**Calculated mean nearest-neighbour distance and density of states near the Fermi level for films with (001) faces**

The table below lists mean nearest-neighbour distance and density of states near the Fermi level for 12 films with (001) faces. These are calculated values, obtained with PBEsol using VASP.

| crystal | crystal structure | film | mean nearest-neighbour distance (Å) | DOS within 0.2 eV of the Fermi level (states/eV per atom) |
|---|---|---|---|---|
| Zr2TaC2N(001) | I4/mmm | 6.8 Å | 2.1892 | 0.3 |
| NbInC2(001) | – | 9 Å, In at the surface | 2.2317 | 0.3 |
| IrGe(001) | – | 9 Å, Ge at the surface | 2.4560 | 0.4 |
| CoNi2Si3(001) | – | 8 Å, Co at the surface | 2.2428 | 0.4 |
| TiSiGe(001) | P2/c | 6.3 Å | 2.4579 | 0.5 |
| Pd3Bi2As4(001) | – | 9 Å, Bi at the surface | 2.5097 | 0.5 |
| Ta4GaSe8(001) | F-43m | 5.2 Å | 2.5167 | 0.6 |
| W7Mo2(001) | – | 14 Å, Mo at the surface | 2.6837 | 0.7 |
| Mo(001) | bcc | 11.0 Å | 2.6532 | 1.0 |
| Co(001) | fcc | 8.7 Å | 2.4144 | 1.2 |
| AuPd2(001) | Cmcm | 5.9 Å | 2.7464 | 1.3 |
| Pd(001) | – | 10 Å, Pd at the surface | 2.7201 | 2.0 |

If you take only the 3 crystals that contain palladium, their mean density of states near the Fermi level is 1.3 states/eV per atom. For the others it is 0.6 states/eV per atom. The density of states near the Fermi level and the mean nearest-neighbour distance broadly move together here. A higher density of states near the Fermi level usually means a larger mean nearest-neighbour distance, though not in every case. Co(001) and Pd3Bi2As4(001) are a case where the trend breaks. Although Co(001) has the higher density of states near the Fermi level, at 1.2 states/eV per atom versus 0.5 states/eV per atom, its mean nearest-neighbour distance is smaller, at 2.4144 Å versus 2.5097 Å.